Crystals that contain calcium: maximum zone-centre phonon frequency without LO shift, elastic constant C44 and Poisson's ratio

I ran 8 crystals that contain calcium through VASP 6.6.1 at the PBEsol level. The table gives their maximum zone-centre phonon frequency without LO shift, elastic constant C44 and Poisson's ratio.

\begin{tabular}{lrrrr}
\hline
crystal & structure & max. phonon at Γ, no LO shift (cm⁻¹) & C44 (GPa) & Poisson's ratio \\
\hline
Ca2As & I4/mmm & 241.70 & 29.7 & 0.18 \\
Ca2MgSe3 & P-3m1 & 286.54 & 40.0 & 0.24 \\
Ca3Ag3SbP2 & P-6 & 245.72 & 43.6 & 0.26 \\
CaRu2As2 & I4/mmm & 284.04 & 45.9 & 0.27 \\
CaZrSeO2 & P4/mmm & 469.74 & 27.4 & 0.27 \\
CaCO3 & R-3c & 1431.68 & 34.7 & 0.32 \\
CaZnO2 & P-6m2 & 526.17 & 62.8 & 0.36 \\
CaCS3 & R-3c & 920.22 & 15.7 & 0.36 \\
\hline
\end{tabular}

CaCO3 has the highest maximum zone-centre phonon frequency without LO shift, at 1431.68 cm⁻¹. Ca2As has the lowest, at 241.70 cm⁻¹. Crystals with a higher Poisson's ratio mostly have a higher maximum zone-centre phonon frequency without LO shift as well. It's a tendency, not a rule. The trend breaks for CaZnO2 and CaCO3. Their Poisson's ratios are 0.36 and 0.32, their maximum zone-centre phonon frequencies without LO shift 526.17 cm⁻¹ and 1431.68 cm⁻¹. So CaZnO2 has the higher Poisson's ratio but a lower maximum zone-centre phonon frequency without LO shift. Of these crystals, 3 contain oxygen. Their mean maximum zone-centre phonon frequency without LO shift is 809.20 cm⁻¹, against 395.64 cm⁻¹ for the rest.